Each row is one of 6 films that contain aluminium. The columns give the ionisation energy, band gap and electron affinity. These are calculated values, obtained with PBEsol in VASP. Structure relaxation was done with PBE prior to the calculations listed here.

```
crystal            crystal structure   film  ionisation energy (eV)  band gap (eV)  electron affinity (eV)
Al2AsP(010)                       Cm  7.9 Å                     5.6            1.2                     4.4
Al2Ga3P5(11-20)                  R3m  7.8 Å                     5.5            1.3                     4.3
AlCuS2(110)                    I-42d  9.4 Å                     5.6            1.5                     4.1
Al2O3(10-11)                    R-3c  4.0 Å                     7.1            3.3                     3.8
AlGa2SbAs2(11-20)               P3m1  4.2 Å                     5.2            1.5                     3.8
AlN(10-10)                  wurtzite  5.4 Å                     5.7            2.5                     3.2
```

The table shows a trend. Where the electron affinity is larger, the band gap is mostly smaller. The trend does not hold for Al2O3(10-11) and AlN(10-10). Electron affinity: 3.8 eV for Al2O3(10-11), 3.2 eV for AlN(10-10). Band gap: 3.3 eV for Al2O3(10-11), 2.5 eV for AlN(10-10). So Al2O3(10-11) has the larger electron affinity, but its band gap is larger. The largest band gap belongs to Al2O3(10-11) (3.3 eV). The smallest band gap belongs to Al2AsP(010) (1.2 eV).